### Calculated density and effective electron mass for crystals of four elements

None of the numbers in this table were measured. They are the density and effective electron mass of 7 crystals of four elements, computed with r2SCAN in VASP. Only the mean atomic mass does not come from the calculations, since it is determined by the formula.

| crystal | structure | density (g/cm³) | electron mass (mₑ) | mean atomic mass (u) |
|---|---|---|---|---|
| Al7GaP4N4 | P1 | 3.071 | 0.4 | 27.4 |
| Sc3GaInN5 | I4mm | 5.670 | 0.3 | 38.9 |
| Ca2LaRuO6 | R-3 | 4.913 | 1.0 | 41.6 |
| HfSnSO2 | P4/mmm | 7.019 | 0.1 | 72.3 |
| Ba2ZrHfS6 | P2_1/c | 4.926 | 0.3 | 73.7 |
| Hf2SnPbO6 | Amm2 | 9.139 | 0.4 | 77.9 |
| SnPb2Te2Se | Imm2 | 7.396 | 0.2 | 144.5 |

No crystal here exceeds Hf2SnPbO6 in density, which reaches 9.139 g/cm³, and none falls below Al7GaP4N4, at 3.071 g/cm³. The density and the mean atomic mass are broadly linked, in that crystals with a higher density mostly show a higher mean atomic mass.

One exception is Sc3GaInN5. Its density of 5.670 g/cm³ is higher than the 4.913 g/cm³ of Ca2LaRuO6, but its mean atomic mass, at 38.9 u, is lower than that of Ca2LaRuO6, at 41.6 u. The atoms of Ca2LaRuO6 are heavier than those of Sc3GaInN5, yet Ca2LaRuO6 is still the less dense crystal. This is because its atoms are more spread out, with a volume per atom of 14.06 Å³ against 11.41 Å³. The 3 crystals that contain tin have a mean density of 7.851 g/cm³, while the rest average 4.645 g/cm³.